Formation energy and lattice parameter a of crystals of space group I-42d from calculation

The following table gives the formation energy and lattice parameter a for 12 crystals of space group I-42d. These values come from SevenNet-l3i5+D3(BJ) calculations carried out in SevenNet. Unlike the other columns, the mean atomic mass is derived from the formula rather than calculated.

| crystal | mean atomic mass (u) | formation energy (eV/atom) | a (Å) |
|---|---|---|---|
| ZnGeP2 | 50.0 | -0.191 | 5.427 |
| CuInS2 | 60.6 | -0.546 | 5.481 |
| LiGaS2 | 35.2 | -1.134 | 5.491 |
| SnS2 | 60.9 | -0.423 | 5.597 |
| MgCdS2 | 50.2 | -1.086 | 5.730 |
| SnO2 | 50.2 | -1.305 | 5.790 |
| SnSe2 | 92.2 | -0.299 | 5.810 |
| CdGeAs2 | 83.7 | -0.043 | 5.986 |
| GaAgSe2 | 83.9 | -0.402 | 6.012 |
| MgCdSe2 | 73.7 | -0.879 | 6.014 |
| SnTe2 | 124.6 | -0.063 | 6.087 |
| CdSnAs2 | 95.2 | -0.086 | 6.133 |

The lattice parameter a spans from 5.427 Å for ZnGeP2 to 6.133 Å for CdSnAs2. The lattice parameter a mostly increases together with the mean atomic mass.

Compared with MgCdSe2, SnSe2 has a higher mean atomic mass (92.2 u against 73.7 u) but a smaller lattice parameter a (5.810 Å against 6.014 Å), contrary to the trend. The comparison of SnS2 with SnO2 gives another counterexample. Of the two, SnS2 has the higher mean atomic mass, 60.9 u against 50.2 u. Its lattice parameter a, however, is smaller than that of SnO2, 5.597 Å against 5.790 Å. Along the series SnO2 5.790 Å, SnS2 5.597 Å, SnSe2 5.810 Å, SnTe2 6.087 Å, the lattice parameter a changes direction as the element moves down its group.